HSE06@PBE calculations in GPAW gave the ionisation energy and electron affinity listed here for 11 films that contain germanium. The crystal structures were relaxed beforehand with r2SCAN.

| crystal | crystal structure | film | ionisation energy (eV) | electron affinity (eV) |
|---|---|---|---|---|
| Si2Ge(010) | Imm2 | 11.7 Å, H-capped | 4.9 | 3.305 |
| Ge2SiN4(010) | P2_1/m | 4.5 Å | 6.8 | 5.094 |
| SiGe(10-10) | wurtzite | 10.1 Å, H-capped | 4.7 | 3.256 |
| Si3Ge(11-20) | R3m | 15.5 Å, H-capped | 4.9 | 3.419 |
| GeTe(11-20) | R3m | 4.2 Å | 4.9 | 3.863 |
| SiGe3(010) | Imm2 | 19.6 Å, H-capped | 4.4 | 3.550 |
| Mg2Ge(111) | antifluorite | 7.4 Å | 3.6 | 2.446 |
| SiGe4(100) | C2/m | 17.2 Å, H-capped | 4.7 | 3.441 |
| Ge2TeSe(010) | Cm | 12.1 Å | 5.1 | 3.980 |
| GeO2(001) | P4_12_12 | 10.8 Å | 9.4 | 5.262 |
| MgGeO3(001) | Pnma | 9.9 Å | 8.1 | 4.532 |

The ionisation energy mostly rises with the electron affinity: a larger electron affinity tends to come with a higher ionisation energy. SiGe3(010) goes against this: its electron affinity is larger than that of Si2Ge(010) (3.550 eV against 3.305 eV), yet its ionisation energy is lower (4.4 eV against 4.9 eV).